Calculations with PET-OMat-S, performed in UPET, provide the substitution energy, distance to the site's neighbours and change in volume per atom of the 11 point defects in crystals that contain niobium tabulated below.

\begin{tabular}{lrrrrr}
\hline
crystal & crystal structure & defect & substitution energy (eV) & mean distance to neighbours (Å) & change in volume (\%) \\
\hline
NbVN2 & Pmm2 & Ta-doped, cell of 32 atoms & -0.2 & 2.176 & 1.51 \\
TiNbCo6 & P4/mmm & Ta-doped, cell of 32 atoms & -0.4 & 2.567 & -0.08 \\
Ta3Nb5N8 & Pm & Zr-doped, cell of 32 atoms & -1.4 & 2.266 & 0.57 \\
NbIr & P4/mmm & Hf-doped, cell of 32 atoms & -0.7 & 2.881 & 0.54 \\
TaNbMoP3 & R3 & S-doped, cell of 24 atoms & 0.0 & 2.524 & -0.24 \\
TaNbC2 & R-3m & W-doped, cell of 32 atoms & 1.8 & 2.223 & -0.43 \\
Nb3Al & Pm-3n & Zn-doped, cell of 32 atoms & 0.8 & 2.919 & -0.19 \\
Ta2Nb3C5 & R-3m & W-doped, cell of 40 atoms & 1.8 & 2.225 & -0.33 \\
TaNbN & P3m1 & W-doped, cell of 27 atoms & 1.4 & 2.159 & -0.52 \\
Nb4VSe8 & P6\_3/mmc & P-doped, cell of 26 atoms & 1.3 & 2.462 & -0.24 \\
Ti2NbMoSi4 & Pmm2 & Mn-doped, cell of 32 atoms & 0.7 & 2.642 & -0.78 \\
\hline
\end{tabular}

The substitution energy and the change in volume per atom show a broad tendency to run in opposite directions. Crystals with a higher substitution energy mostly have a smaller change in volume per atom. The trend does not hold for all pairs. The substitution energy of W-doped Ta2Nb3C5 is higher than that of Mn-doped Ti2NbMoSi4 (1.8 eV against 0.7 eV), but its change in volume per atom is larger (−0.33 % against −0.78 %).

Each defect is taken as neutral. The energies assume that atoms are exchanged with the pure elements.